Below are 10 films with (001) faces with their density of states near the Fermi level and net spin moment per atom. All values come from PBE calculations run in GPAW. Before these calculations, all structures had been relaxed with PBEsol.

| crystal | crystal structure | film | DOS within 0.2 eV of the Fermi level (states/eV per atom) | net moment per atom (μB) |
|---|---|---|---|---|
| FeF2(001) | rutile | 7.1 Å | 0.351 | 1.333 |
| CoS2(001) | Pa-3 | 8.1 Å | 0.466 | 0.079 |
| MnAu2(001) | I4/mmm | 12.9 Å | 0.477 | 1.393 |
| MnSi(001) | P2_13 | 8.9 Å | 0.538 | 0.758 |
| Mn3Te2Se4(001) | – | 9 Å, Te at the surface | 0.575 | 1.013 |
| FeB(001) | Pnma | 7.9 Å | 0.645 | 0.801 |
| MnS2(001) | Pa-3 | 10.9 Å | 0.657 | 0.637 |
| Fe(001) | bcc | 11.2 Å | 1.279 | 2.343 |
| Co(001) | fcc | 5.2 Å | 1.421 | 1.801 |
| CoIr(001) | – | 9 Å, Ir at the surface | 1.671 | 0.789 |

We see no clear link between the net spin moment per atom and the density of states near the Fermi level among these crystals. The density of states near the Fermi level is highest for CoIr(001) and lowest for FeF2(001), with values of 1.671 states/eV per atom and 0.351 states/eV per atom.